The table gives calculated surface energy and mean nearest-neighbour distance for 12 films that contain nitrogen. The calculations were done in SevenNet 0.13.0 at the SevenNet-l3i5 level.

```
crystal         crystal structure    film  surface energy (J/m²)  mean nearest-neighbour distance (Å)
Sc4InN5(010)                 Immm   9.0 Å                   0.96                               2.2227
ZrTi4N5(001)                 Immm  15.2 Å                   2.54                               2.0829
TiN(001)                rock salt   8.5 Å                   1.59                               2.0569
AlNO4(100)                    I-4   9.2 Å                  -0.67                               1.4171
HfMoCN(11-20)                P3m1   7.4 Å                   2.11                               2.0965
Hf4CN(100)                   Cmmm   7.5 Å                   1.42                               2.1990
Al2GaInN4(100)                I-4   9.2 Å                   2.37                               1.8833
TaMoCN(11-20)                P3m1   4.4 Å                   1.98                               2.0483
HfTi2N3(001)                 Immm  13.7 Å                   2.41                               2.1237
ZrN(001)                rock salt   9.1 Å                   1.17                               2.2151
LuN(001)                rock salt   7.1 Å                   1.17                               2.3398
ZrHfCN(11-20)                 R3m   8.2 Å                   2.71                               2.1972
```

Knowing the surface energy of a crystal in this table does not tell us much about its mean nearest-neighbour distance.